Table: distance to the site's neighbours and substitution energy for strontium-doped crystals

The table below lists the distance to the site's neighbours and substitution energy of 6 strontium-doped crystals, all calculated with PBE in VASP.

```
crystal,crystal structure,defect,mean distance to neighbours (Å),substitution energy (eV)
NaCrO2,C2/m,"Sr-doped, cell of 32 atoms",2.4299,0.7
LaYAl2O6,R32,"Sr-doped, cell of 40 atoms",2.4829,3.4
Na2AlInSi4O12,C2,"Sr-doped, cell of 40 atoms",2.5122,0.3
Ba3N,P6_3/mcm,"Sr-doped, cell of 24 atoms",2.6375,0.0
Cs2SnCl6,Fm-3m,"Sr-doped, cell of 36 atoms",3.5503,-0.7
RbZn4As3,P4/mmm,"Sr-doped, cell of 32 atoms",3.9091,-0.3
```

Of all the entries, Sr-doped LaYAl2O6 has the highest substitution energy, at 3.4 eV, and Sr-doped Cs2SnCl6 has the lowest, at -0.7 eV. On the whole, the distance to the site's neighbours goes down as the substitution energy goes up. Expect some exceptions. For Sr-doped LaYAl2O6 and Sr-doped NaCrO2 the rule breaks down. The substitution energy is 3.4 eV for Sr-doped LaYAl2O6 and 0.7 eV for Sr-doped NaCrO2, while the distance to the site's neighbours is 2.4829 Å for Sr-doped LaYAl2O6 and 2.4299 Å for Sr-doped NaCrO2, so the distance to the site's neighbours of Sr-doped LaYAl2O6 is larger. The 3 crystals that contain oxygen have a mean substitution energy of 1.5 eV. The others average -0.3 eV. The defect energies refer to neutral defects, with atoms exchanged with the pure elements.